# Crystals that contain tungsten compared by phonon-limited resistivity at 300 K, density and c-axis product of resistivity and mean free path

Calculations with PBEsol in the unnamed code gave the phonon-limited resistivity at 300 K, density and c-axis product of resistivity and mean free path of the 16 crystals that contain tungsten in this table. Only the mean atomic mass is taken from the formula. The calculations do not supply it.

| crystal | structure | resistivity from phonons at 300 K (μΩ cm) | density (g/cm³) | c-axis product of resistivity and mean free path (×10⁻¹⁶ Ω m²) | mean atomic mass (u) |
|---|---|---|---|---|---|
| WMoC | P3m1 | 11.9 | 13.13 | 6.18 | 97.27 |
| TaVWC2 | R3m | 33.4 | 12.98 | 6.45 | 87.95 |
| W2Mo3 | I4/mmm | 5.7 | 14.08 | 6.96 | 131.11 |
| W3Mo2 | R-3m | 5.4 | 15.87 | 7.35 | 148.68 |
| TiW3 | P4/mmm | 6.2 | 16.01 | 7.48 | 149.85 |
| WMo | P4/nmm | 6.3 | 14.98 | 7.82 | 139.90 |
| CoW | P4/mmm | 7.4 | 15.84 | 8.88 | 121.39 |
| TaWMoN3 | P3m1 | 52.6 | 13.63 | 10.16 | 83.79 |
| Ti2InW | P4/mmm | 32.8 | 9.63 | 14.08 | 98.60 |
| TiWC2 | P-4m2 | 26.3 | 8.36 | 15.45 | 63.93 |
| HfVWC2 | R3m | 20.2 | 12.31 | 15.53 | 87.46 |
| TaWMoP3 | P-6 | 18.1 | 10.49 | 16.85 | 92.28 |
| TiWGe4 | P4/mmm | 17.5 | 9.51 | 21.70 | 87.04 |
| W2MoC3 | P-6m2 | 10.0 | 13.50 | 25.20 | 83.28 |
| WMoSi2Ge2 | P4/mmm | 17.5 | 9.46 | 36.62 | 80.20 |
| WMoSi3Ge | P4mm | 14.2 | 8.83 | 39.64 | 72.78 |

As a tendency, the mean atomic mass is lower where the c-axis product of resistivity and mean free path is larger. TiW3 breaks this tendency: its c-axis product of resistivity and mean free path is larger than that of WMoC (7.48 ×10⁻¹⁶ Ω m² against 6.18 ×10⁻¹⁶ Ω m²), yet its mean atomic mass is higher (149.85 u against 97.27 u). The 3 crystals that contain germanium have a mean c-axis product of resistivity and mean free path of 32.65 ×10⁻¹⁶ Ω m², the others one of 11.41 ×10⁻¹⁶ Ω m². The largest c-axis product of resistivity and mean free path belongs to WMoSi3Ge, at 39.64 ×10⁻¹⁶ Ω m², and the smallest c-axis product of resistivity and mean free path to WMoC, at 6.18 ×10⁻¹⁶ Ω m².